We ran PBE calculations in VASP for 14 films with (100) faces, and the table gives their ionisation energy and electron affinity.

```
crystal          crystal structure                   film  ionisation energy (eV)  electron affinity (eV)
AlGaWO6(100)               P-42_1m                  6.9 Å                     7.7                    5.72
Cs2SnCl6(100)                Fm-3m                 11.4 Å                     7.1                    4.47
HfTiO4(100)                   Pmma                  7.8 Å                     6.8                    4.40
BaCaZr2O6(100)                Imm2                  8.9 Å                     5.8                    2.31
ZnO(100)                  P4_2/mnm                  5.6 Å                     5.4                    4.06
Pd3Pt3S4O2(100)                  –  9 Å, O at the surface                     5.3                    5.27
Ga2In3As4P(100)               Imm2                  8.4 Å                     4.9                    4.04
In5Sb4As(100)                I-4m2                  9.3 Å                     4.6                    4.02
SiSn(100)                     Pmma       10.5 Å, H-capped                     4.5                    3.68
Si3Ge(100)                      C2        6.8 Å, H-capped                     4.4                    3.77
Si3Pb2C5(100)                   C2                  7.5 Å                     3.7                    3.40
HfWO4(100)                     P-1                 10.0 Å                     3.5                    3.44
CaPbO2(100)                   Pmma                  7.4 Å                     3.2                    1.78
RbCuTe(100)                 P4/nmm                  9.4 Å                     2.9                    2.22
```

The electron affinity ranges from 1.78 eV for CaPbO2(100) up to 5.72 eV for AlGaWO6(100). Crystals with a larger electron affinity mostly have a higher ionisation energy as well. In5Sb4As(100) and BaCaZr2O6(100) go against this. The electron affinity is 4.02 eV for In5Sb4As(100) and 2.31 eV for BaCaZr2O6(100), while the ionisation energy is 4.6 eV for In5Sb4As(100) and 5.8 eV for BaCaZr2O6(100), so In5Sb4As(100) has the lower ionisation energy despite its larger electron affinity.